# The c-axis Drude plasma energy, formation energy, phonon-limited resistivity at 300 K and basal-plane product of resistivity and mean free path of crystals of space group R-3m from calculation

The following table reports calculated values of the c-axis Drude plasma energy, formation energy, phonon-limited resistivity at 300 K and basal-plane product of resistivity and mean free path for 10 crystals of space group R-3m, obtained at the PBEsol level in the unnamed plane-wave code.

```
crystal  c-axis Drude plasma energy (eV)  formation energy (eV/atom)  resistivity from phonons at 300 K (μΩ cm)  basal-plane product of resistivity and mean free path (×10⁻¹⁶ Ω m²)
W3Mo2                                7.9                       -0.01                                          5                                                                 7.24
ZrAlC2                               5.2                       -0.08                                         19                                                                 7.40
TaNbC2                               6.8                       -0.66                                         18                                                                 7.53
Ta2Mo3                               6.0                       -0.17                                          6                                                                 8.24
Li3Zn2                               4.7                       -0.16                                         14                                                                 8.74
HfNbB2                               5.9                       -0.56                                          8                                                                 9.51
Ti2Mo3                               4.8                       -0.16                                         27                                                                11.46
Nb2GaC                               4.9                       -0.54                                         25                                                                11.81
YSi2                                 3.3                       -0.63                                         15                                                                13.17
Sc2AsO                               3.7                       -2.03                                         66                                                                13.61
```

The highest formation energy in the set belongs to W3Mo2 (-0.01 eV/atom), and the lowest to Sc2AsO (-2.03 eV/atom). On the whole, the formation energy and the basal-plane product of resistivity and mean free path move in opposite directions: where the formation energy is higher, the basal-plane product of resistivity and mean free path is usually smaller.

A counterexample is provided by Ti2Mo3, whose formation energy is higher than that of TaNbC2 (-0.16 eV/atom against -0.66 eV/atom) while its basal-plane product of resistivity and mean free path is larger (11.46 ×10⁻¹⁶ Ω m² against 7.53 ×10⁻¹⁶ Ω m²). Averaged over the 3 crystals that contain molybdenum, the formation energy is -0.11 eV/atom, while the other crystals average -0.67 eV/atom.